# Tellurium vacancies in crystals that contain sulfur, calculated gap between filled and empty levels and maximum shift of a host atom

I calculated the gap between filled and empty levels and maximum shift of a host atom for 10 tellurium vacancies in crystals that contain sulfur with PBE+D3(BJ), using GPAW 26.7.0, and list the results below.

```
crystal      crystal structure                                                                   defect  gap between filled and empty levels (eV)  max. shift of a host atom (Å)
Ga8Te3Se3S2               P3m1                               Te vacancy (site 1 of 3), cell of 47 atoms                                      0.37                           0.56
Bi4Te3S3                    Cm                              Te vacancy (next to 6 Bi), cell of 29 atoms                                      0.37                           0.42
Ga4TeSe2S                 P3m1                                             Te vacancy, cell of 31 atoms                                      0.32                           0.35
W4Te3S5                     Pm                               Te vacancy (site 1 of 3), cell of 23 atoms                                      0.15                           0.16
WMoTe2S2                 P-6m2  Te vacancy, −0.75% biaxial strain in the (0001) plane, cell of 23 atoms                                      0.00                           0.12
W2TeS3                    P3m1                                             Te vacancy, cell of 23 atoms                                      0.40                           0.12
Mo4Te3SeS4                P3m1                               Te vacancy (site 2 of 3), cell of 35 atoms                                      0.04                           0.10
Mo4Te2Se3S3                 Pm                               Te vacancy (site 1 of 2), cell of 23 atoms                                      0.18                           0.10
MoTeS                    P-3m1   Te vacancy, −0.8% biaxial strain in the (0001) plane, cell of 23 atoms                                      0.00                           0.08
WMoTeS3                   P3m1                              Te vacancy (next to 3 Mo), cell of 35 atoms                                      0.00                           0.05
```

On the whole, the maximum shift of a host atom rises with the gap between filled and empty levels, though not for every pair. The tendency does not hold for the Te vacancy in W2TeS3 and the Te vacancy in Ga4TeSe2S. Although the Te vacancy in W2TeS3 has the larger gap between filled and empty levels, 0.40 eV compared with 0.32 eV, its maximum shift of a host atom of 0.12 Å is smaller than the 0.35 Å of the Te vacancy in Ga4TeSe2S. The Te vacancy in Mo4Te3SeS4 and the Te vacancy in WMoTe2S2 likewise go against the tendency. Although the Te vacancy in Mo4Te3SeS4 has the larger gap between filled and empty levels of the two, at 0.04 eV versus 0.00 eV for the Te vacancy in WMoTe2S2, its maximum shift of a host atom of 0.10 Å is smaller than that of the Te vacancy in WMoTe2S2, which is 0.12 Å.